# Computed elastic constant C33, transverse speed of sound and volume per atom for a set of crystals of space group P4/mmm that contain oxygen

Calculations with SevenNet-0 in SevenNet 0.13.0 gave the elastic constant C33, transverse speed of sound and volume per atom of 15 crystals of space group P4/mmm that contain oxygen, which the table reports.

```
crystal    C33 (GPa)  transverse speed of sound (km/s)  volume per atom (Å³)
CaZrAl2O6     344.27                               4.9                 10.06
SrZrAl2O6     332.67                               4.6                 10.38
CaCuO2        159.89                               3.5                 12.00
CsLaGe2O6     243.25                               3.6                 12.27
KSrTi2O6      283.04                               4.2                 12.34
K2NbVO6       364.87                               4.9                 12.49
BaNaTi2O6     262.81                               4.0                 12.50
K2TiWO6       265.44                               4.4                 12.65
KNaTa2O6      410.08                               4.0                 12.86
Ca2TaSnO6     304.19                               3.2                 13.48
Sr2HfTaO6     308.74                               3.1                 13.85
CsLaSn2O6     248.12                               3.3                 14.35
K2NbBiO6      250.11                               3.8                 14.44
LaTiSO2       208.69                               3.1                 15.26
Ba2LiScO4     107.46                               2.9                 17.75
```

The volume per atom ranges from 10.06 Å³ for CaZrAl2O6 to 17.75 Å³ for Ba2LiScO4. As a tendency, the crystals with the larger volumes per atom have the lower transverse speeds of sound.

K2TiWO6 and CaCuO2 depart from this tendency. The volume per atom of K2TiWO6 is larger (12.65 Å³ against 12.00 Å³), but its transverse speed of sound is higher (4.4 km/s against 3.5 km/s). A similar volume per atom does not imply a similar transverse speed of sound: CsLaGe2O6 has 12.27 Å³ and 3.6 km/s, K2NbVO6 has 12.49 Å³ and 4.9 km/s.